**Films with (010) faces compared by surface energy and mean nearest-neighbour distance**

Calculated with PBEsol in GPAW 26.7.0, the surface energy and mean nearest-neighbour distance of 8 films with (010) faces are collected in the table below.

| crystal | crystal structure | film | surface energy (J/m²) | mean nearest-neighbour distance (Å) |
|---|---|---|---|---|
| CsBaI3(010) | Pnma | 5.2 Å | 0.1 | 3.3985 |
| Cd2HgTe2S(010) | Imm2 | 8.9 Å | 0.2 | 2.6334 |
| Ge3TeSeS(010) | Cm | 4.0 Å | 0.3 | 2.5313 |
| CuPdSn2(010) | Pnnm | 3.5 Å | 0.9 | 2.5799 |
| Ti2SO(010) | Imm2 | 6.1 Å | 1.6 | 2.0825 |
| ZrHf2C3(010) | Immm | 4.6 Å | 2.0 | 2.2008 |
| HfTiSi2(010) | Pmc2_1 | 5.1 Å | 2.6 | 2.5027 |
| FeCo(010) | Cmmm | 10.0 Å | 2.6 | 2.3955 |

By and large, surface energy decreases as mean nearest-neighbour distance increases across these crystals. Against the tendency, HfTiSi2(010) shows a larger mean nearest-neighbour distance than Ti2SO(010) (2.5027 Å vs. 2.0825 Å), while its surface energy is higher (2.6 J/m² vs. 1.6 J/m²). For the 3 entries that contain sulfur, the mean surface energy comes to 0.7 J/m². For the rest it is 1.6 J/m².